## Table: elastic constant C13 and shear modulus of crystals that contain magnesium

Entries: 13 crystals that contain magnesium. Columns: elastic constant C13 and shear modulus, as calculated with CHGNet 0.3.0 in the chgnet package. The mean atomic mass is not a calculated result. It follows from the formula.

```
crystal    structure  C13 (GPa)  shear modulus (GPa)  mean atomic mass (u)
MgHgSe2        P-4m2      37.66                    6                  95.7
Mg2SeS         P-4m2      49.70                    7                  39.9
Mg2Cd3Se5      I-4m2      45.63                    7                  78.1
MgCd2HgO4        R3m      75.37                   16                  64.2
MgCuO2          P3m1      88.14                   18                  30.0
MgCd2CuO4        R3m      71.30                   19                  47.1
MgCo2O3         P3m1      69.96                   22                  31.7
MgCd2CoO4        R3m      67.27                   22                  46.5
MgCoO2          P3m1      71.95                   29                  28.8
MgZn2O3         P3m1      77.10                   30                  33.8
Mg5CoO6         P3m1      81.19                   32                  23.0
Mg2TaMoO6         R3      91.86                   50                  42.2
MgTi2NiO6         R3      93.75                   58                  27.5
```

The shear modulus is highest for MgTi2NiO6 and lowest for MgHgSe2, at 58 GPa and 6 GPa. The elastic constant C13 and the shear modulus tend to rise together, with some exceptions. MgCuO2 and MgCoO2 run against this: MgCuO2 has the higher elastic constant C13 (88.14 GPa against 71.95 GPa), yet its shear modulus is lower, 18 GPa against 29 GPa. Likewise, MgCd2HgO4 has a higher elastic constant C13 than MgCd2CoO4 (75.37 GPa against 67.27 GPa) while its shear modulus (16 GPa) is lower than that of MgCd2CoO4 (22 GPa). The mean shear modulus is 7 GPa among the 3 crystals that contain selenium and 30 GPa among the rest.